Crystals of space group Pmm2 that contain ruthenium, calculated volume per atom and maximum zone-centre phonon frequency without LO shift

This table covers 12 crystals of space group Pmm2 that contain ruthenium. Listed are volume per atom and maximum zone-centre phonon frequency without LO shift, calculated at the PET-OMat-S level with UPET 0.3.1. The mean atomic mass column is derived from the formula and was not calculated.

```
crystal      volume per atom (Å³)  max. phonon at Γ, no LO shift (cm⁻¹)  mean atomic mass (u)
Al5Ni2AgRu                  16.24                                   411                  51.2
Al5Ni2IrRu                  15.95                                   393                  60.6
PtIr2RuSi8                  15.70                                   375                  75.4
TaNbIrRu5                   14.86                                   192                 121.4
TaNbRhRu5                   14.80                                   197                 110.3
TaNbCoRu5                   14.39                                   209                 104.8
NiPdPtRu3                   13.87                                   211                 110.6
Cu5AgPtRu                   13.38                                   236                  90.2
Ni3Pd2PtRu2                 13.35                                   226                  98.3
CoRhRu2                     13.13                                   253                  91.0
MnNi4Pt2Ru                  12.83                                   246                  97.6
MnFeNi5Ru                   11.51                                   269                  63.2
```

Across these crystals, volume per atom and maximum zone-centre phonon frequency without LO shift vary without a clear connection. In the series TaNbCoRu5 14.39 Å³, TaNbRhRu5 14.80 Å³, TaNbIrRu5 14.86 Å³, only one element changes, and volume per atom increases at every step.

The calculations do not establish that all listed crystals can be made. Some exist only on paper.